### A computational survey of distance to the site's neighbours, density of states near the Fermi level and change in volume per atom in point defects in crystals that contain lanthanum

Calculated values of the distance to the site's neighbours, density of states near the Fermi level and change in volume per atom are presented for 6 point defects in crystals that contain lanthanum. The calculations were carried out with VASP at the rSCAN level.

\begin{tabular}{lrrrrr}
\hline
crystal & crystal structure & defect & mean distance to neighbours (Å) & DOS within 0.4 eV of the Fermi level (states/eV per atom) & change in volume (\%) \\
\hline
Ba2LaCu3O7 & Pmmm & 14.3\% N & 1.9231 & 0.408 & 1.4 \\
LaNi2As2 & P4/nmm & 25\% Si & 2.4055 & 0.497 & -1.1 \\
Ca3LaSi8 & P-4m2 & 12.5\% Al & 2.4369 & 0.264 & 0.7 \\
LaIn3 & Cu3Au type & 16.7\% Sb & 3.3824 & 0.522 & 0.9 \\
LaSn3 & Cu3Au type & Sb-doped, cell of 32 atoms & 3.4039 & 0.549 & 0.1 \\
LaY & P3m1 & 12.5\% K & 3.7693 & 1.490 & 2.1 \\
\hline
\end{tabular}

A larger distance to the site's neighbours is, for the most part, accompanied by a higher density of states near the Fermi level. One exception is Ca3LaSi8 with 12.5% Al relative to Ba2LaCu3O7 with 14.3% N. The distance to the site's neighbours is 2.4369 Å for Ca3LaSi8 with 12.5% Al and 1.9231 Å for Ba2LaCu3O7 with 14.3% N, but the density of states near the Fermi level of Ca3LaSi8 with 12.5% Al, 0.264 states/eV per atom, is lower than the 0.408 states/eV per atom of Ba2LaCu3O7 with 14.3% N. The density of states near the Fermi level is highest for LaY with 12.5% K, at 1.490 states/eV per atom, and lowest for Ca3LaSi8 with 12.5% Al, at 0.264 states/eV per atom.